# Crystals of space group P4/mmm: formation energy and elastic constant C13

This table summarizes calculated values of formation energy and elastic constant C13 for 10 crystals of space group P4/mmm. Each value comes from MACE-MPA-0, as implemented in MACE.

```
crystal,formation energy (eV/atom),C13 (GPa)
CaCuSe2,-0.92,17
Fe2Ni3Pt,-0.06,166
V6PdPt,-0.19,182
NbAl5Co4,-0.55,140
K2BrCl,-1.90,2
Ni3PdSi8,-0.30,131
BaTa2PbO6,-2.62,108
NbVC2,-0.46,135
LiHgO,-0.92,31
ZrAl2PbO6,-2.61,103
```

Crystals with a higher elastic constant C13 tend to have a higher formation energy as well. Among the departures from this tendency is BaTa2PbO6. Its elastic constant C13 of 108 GPa exceeds the 17 GPa of CaCuSe2, whereas its formation energy (−2.62 eV/atom) is lower than the −0.92 eV/atom found for CaCuSe2. Among these crystals, V6PdPt has the highest elastic constant C13, at 182 GPa, while K2BrCl has the lowest, at 2 GPa.